Calculated ionisation energy, electron affinity and minimum direct gap for films with (10-10) faces

We calculate the ionisation energy, electron affinity and minimum direct gap of 9 films with (10-10) faces with PBE in the unnamed plane-wave code and collect the values in the table below.

```
crystal,crystal structure,film,ionisation energy (eV),electron affinity (eV),minimum direct gap (eV)
GeC(10-10),wurtzite,"11.3 Å, H-capped",4.384,1.8,2.6
Mg2Zn3SnSe3S3(10-10),P31m,6.0 Å,4.966,3.6,1.6
In6Sb3AsP2(10-10),P31m,13.4 Å,4.684,4.2,0.5
GaAs(10-10),wurtzite,17.5 Å,4.844,4.3,0.6
MgZn3Cd2O6(10-10),P31m,5.1 Å,5.753,4.3,1.4
MgCdO2(10-10),R-3m,3.6 Å,4.813,4.5,0.3
ZnO(10-10),–,"14 Å, Zn at the surface",5.793,4.9,0.8
AgHF2(10-10),R-3m,5.6 Å,6.455,5.3,1.1
SiO2(10-10),P3_121,7.2 Å,7.458,5.4,2.0
```

SiO2(10-10) has the highest ionisation energy in the table, 7.458 eV, and GeC(10-10) the lowest, 4.384 eV. A larger electron affinity tends to go with a higher ionisation energy.

MgCdO2(10-10) and Mg2Zn3SnSe3S3(10-10) go against this tendency: MgCdO2(10-10) has the larger electron affinity (4.5 eV against 3.6 eV), yet its ionisation energy is lower (4.813 eV against 4.966 eV). The 4 crystals that contain oxygen have a mean ionisation energy of 5.954 eV, the others one of 5.067 eV.